The values in the table below are the band gaps of 9 crystals that contain germanium, calculated with PBE0@PBE using GPAW. I should add that the structures used here had already been relaxed with PBE. Unlike the other columns, the mean atomic mass was not calculated but simply taken from the formula.

| crystal | structure | mean atomic mass (u) | band gap (eV) |
|---|---|---|---|
| Si11Ge | Cm | 31.80 | 1.7 |
| GeSnO3 | Amm2 | 47.87 | 2.7 |
| Si2GeN4 | I-42d | 26.40 | 5.3 |
| MgGeN2 | R-3m | 31.24 | 4.1 |
| Mg2SiGeO6 | R3 | 24.53 | 5.9 |
| GeSn2N4 | I-42d | 52.30 | 2.0 |
| Ga2Cd3GeO8 | Cm | 48.38 | 2.4 |
| ZrSi2GeO8 | I-4m2 | 29.00 | 3.6 |
| Lu2Ge2O5 | P-3m1 | 63.91 | 2.2 |

The band gap ranges from 1.7 eV for Si11Ge up to 5.9 eV for Mg2SiGeO6. The mean atomic mass tends to move opposite to the band gap, in the sense that crystals whose band gap is larger mostly have a lower mean atomic mass. An example that does not follow the pattern is Ga2Cd3GeO8, whose band gap of 2.4 eV exceeds the 1.7 eV of Si11Ge, while the mean atomic mass of Ga2Cd3GeO8 (48.38 u) is higher than that of Si11Ge (31.80 u).